# Phosphorus vacancies: maximum shift of a host atom and defect formation energy

This table covers 15 phosphorus vacancies. Their maximum shift of a host atom and defect formation energy were calculated in VASP at the PBEsol level.

| crystal | crystal structure | defect | max. shift of a host atom (Å) | defect formation energy (eV) |
|---|---|---|---|---|
| Ga2SbP | P3m1 | P vacancy, cell of 35 atoms | 2.203 | 1.60 |
| AlInSbP | P3m1 | P vacancy, cell of 35 atoms | 0.738 | 2.33 |
| Ga3InB2P6 | P3m1 | P vacancy (site 1 of 6), cell of 35 atoms | 0.665 | 2.44 |
| Ga2InSbP2 | P3m1 | P vacancy (next to 4 Ga), cell of 23 atoms | 0.598 | 2.14 |
| In2SbP | P-4m2 | P vacancy, cell of 31 atoms | 0.555 | 2.09 |
| AlGa3As3P | R3m | P vacancy, cell of 31 atoms | 0.548 | 3.00 |
| AlGa3AsP3 | R3m | P vacancy (site 3 of 3), cell of 31 atoms | 0.466 | 3.22 |
| B2PN | Cm | P vacancy (site 2 of 3), cell of 35 atoms | 0.422 | 2.62 |
| Al4AsP3 | Pm | P vacancy (site 1 of 3), cell of 31 atoms | 0.421 | 4.28 |
| Al5GaP6 | Pm | P vacancy (site 6 of 6), cell of 23 atoms | 0.420 | 3.90 |
| GaAlP2 | Pmn2_1 | P vacancy (next to 1 Al and 3 Ga), +1.5% biaxial strain in the (001) plane, cell of 31 atoms | 0.418 | 3.75 |
| Al3In2P5 | R3m | P vacancy (site 4 of 5), cell of 29 atoms | 0.415 | 2.23 |
| MoPO5 | P4/n | P vacancy, cell of 27 atoms | 0.177 | 5.55 |
| CaFe2AsP | I4mm | P vacancy, cell of 24 atoms | 0.160 | 4.60 |
| BaRu2P2 | I4/mmm | P vacancy, cell of 24 atoms | 0.040 | 4.98 |

In this set, the defect formation energy is highest for the P vacancy in MoPO5 (5.55 eV) and lowest for the P vacancy in Ga2SbP (1.60 eV). Broadly, a larger maximum shift of a host atom goes with a lower defect formation energy in this set. Compare the P vacancy in AlGa3AsP3 and the P vacancy in Al3In2P5: the P vacancy in AlGa3AsP3 has the larger maximum shift of a host atom, 0.466 Å against 0.415 Å, yet its defect formation energy of 3.22 eV is higher than the 2.23 eV found for the P vacancy in Al3In2P5. Taken as a group, the 4 crystals that contain antimony have a mean defect formation energy of 2.04 eV, while the others have one of 3.69 eV.